### Computed band gap and formation energy for crystals that contain carbon

The band gap and formation energy given here for 20 crystals that contain carbon are results of r2SCAN+D3(BJ) calculations run in the unnamed plane-wave code.

| crystal | band gap (eV) | formation energy (eV/atom) |
|---|---|---|
| Sc4CN3 (Pm-3m) | 0.000 | -1.77 |
| HfTaNbC3 (Imm2) | 0.000 | -0.89 |
| C5F4 (P2_1/c) | 3.252 | -0.85 |
| NbV2C3 (P-3m1) | 0.000 | -0.59 |
| C4S3F4 (P-1) | 2.403 | -0.53 |
| ZnH10C10Br4N2 (P2_1/c) | 1.995 | -0.31 |
| NiH12C12N2Cl4 (P-1) | 0.750 | -0.25 |
| La3Ti3Al2C2 (P4mm) | 0.000 | -0.24 |
| ZrSi4C5 (R3m) | 0.941 | -0.22 |
| TeCO (R3m) | 3.088 | -0.15 |
| ZrSiC2 (P6_3mc) | 1.103 | -0.11 |
| NbW2C3 (P-3m1) | 0.000 | -0.10 |
| Ag2C2SN2O (Pm) | 2.297 | -0.01 |
| CuH12C4I2N20 (P4nc) | 1.070 | 0.00 |
| H4C9SN2 (C2/m) | 0.691 | 0.08 |
| H8Se3C16 (P2_12_12_1) | 2.720 | 0.10 |
| CuC2N3 (Cmcm) | 2.352 | 0.30 |
| Se3C4N5 (P-1) | 0.000 | 0.46 |
| Te3C4N5 (P-1) | 0.000 | 0.54 |
| Se2C (rutile) | 2.491 | 0.68 |

The values of formation energy span from 0.68 eV/atom for Se2C down to -1.77 eV/atom for Sc4CN3. In this set, the formation energy does not follow the band gap in any clear way.